**Crystals that contain oxygen: density, volume per atom and formation energy**

Calculation setup: SevenNet-l3i5+D3(BJ), code SevenNet 0.13.0. The table gives density, volume per atom and formation energy for 17 crystals that contain oxygen. The mean atomic mass is not a calculated result. It follows directly from the formula.

| crystal | structure | density (g/cm³) | volume per atom (Å³) | formation energy (eV/atom) | mean atomic mass (u) |
|---|---|---|---|---|---|
| Mg2B2O5 | P-1 | 2.89 | 9.592 | −2.687 | 16.69 |
| Si3CO8 | C2 | 2.66 | 11.671 | −2.305 | 18.69 |
| Al2O3 | R-3c | 3.94 | 8.588 | −3.111 | 20.39 |
| LiScO2 | R-3m | 2.82 | 12.357 | −2.908 | 20.97 |
| SiGeO4 | Cmmm | 5.28 | 8.636 | −2.214 | 27.45 |
| AlGaO3 | R32 | 5.21 | 9.218 | −2.500 | 28.94 |
| ZrSiO4 | Cmmm | 4.83 | 10.507 | −2.861 | 30.55 |
| ZnO | zinc blende | 5.57 | 12.131 | −1.445 | 40.69 |
| Sr2ScNbO6 | C2/c | 5.11 | 13.286 | −3.173 | 40.91 |
| TiSnO3 | P4mm | 5.35 | 13.320 | −2.339 | 42.91 |
| NaLaSn2O6 | P4/mmm | 6.15 | 13.375 | −2.185 | 49.53 |
| LaAl2BiO6 | P4/nbm | 7.63 | 10.840 | −2.804 | 49.78 |
| BaNaHfNbO6 | F-43m | 6.39 | 13.706 | −2.950 | 52.77 |
| NaLiBi2O6 | R32 | 6.96 | 12.975 | −1.211 | 54.39 |
| Ba3Nb2O8 | R-3m | 5.24 | 17.701 | −2.882 | 55.83 |
| Ge2Bi2O7 | Fd-3m | 8.42 | 12.110 | −1.538 | 61.38 |
| Ba3TaNbO8 | R3m | 5.86 | 17.728 | −2.948 | 62.60 |

As a rule, mean atomic mass and volume per atom go up together here: a higher mean atomic mass mostly comes with a larger volume per atom. Ge2Bi2O7 goes against this: its mean atomic mass is higher than that of TiSnO3 (61.38 u against 42.91 u), yet its volume per atom is smaller (12.110 Å³ against 13.320 Å³). Mean volume per atom: 16.378 Å³ for the 3 crystals that contain barium, 11.329 Å³ for the remaining ones. The volume per atom of Ba3TaNbO8 is the largest in the set (17.728 Å³), and that of Al2O3 is the smallest (8.588 Å³). With mean atomic mass at 61.38 u and 62.60 u, Ge2Bi2O7 and Ba3TaNbO8 are almost equal there, yet their volume per atom differs: 12.110 Å³ against 17.728 Å³.